The table summarizes the maximum atomic spin moments computed for 8 crystals of four elements, using the MS2 method as implemented in VASP 6.6.1. Prior to these calculations, all structures were relaxed with r2SCAN. Mean atomic masses were obtained from the formulae rather than from the calculations.

\begin{tabular}{lrr}
\hline
crystal & max. spin moment of an atom (μB) & mean atomic mass (u) \\
\hline
V3Pd3Pt2Ge2 (P3m1) & 2.2 & 101 \\
Ba2TaFeO6 (P4/mmm) & 3.8 & 61 \\
HfTa2VO8 (C222) & 2.4 & 60 \\
Sr2HfRuO6 (C2/m) & 1.4 & 55 \\
Ba2MnMoO6 (Fm-3m) & 1.2 & 52 \\
HfTiMo2O8 (P2/m) & 1.6 & 46 \\
Ti2NbMoO8 (C222) & 2.2 & 34 \\
LiVMnF6 (P4\_2nm) & 4.6 & 25 \\
\hline
\end{tabular}

No clear relation between maximum atomic spin moment and mean atomic mass is apparent in this set. The mean maximum atomic spin moment is 1.7 μB for the 3 members that contain molybdenum and 2.9 μB for the remainder of the set. The largest maximum atomic spin moment is found for LiVMnF6 (4.6 μB), the smallest for Ba2MnMoO6 (1.2 μB).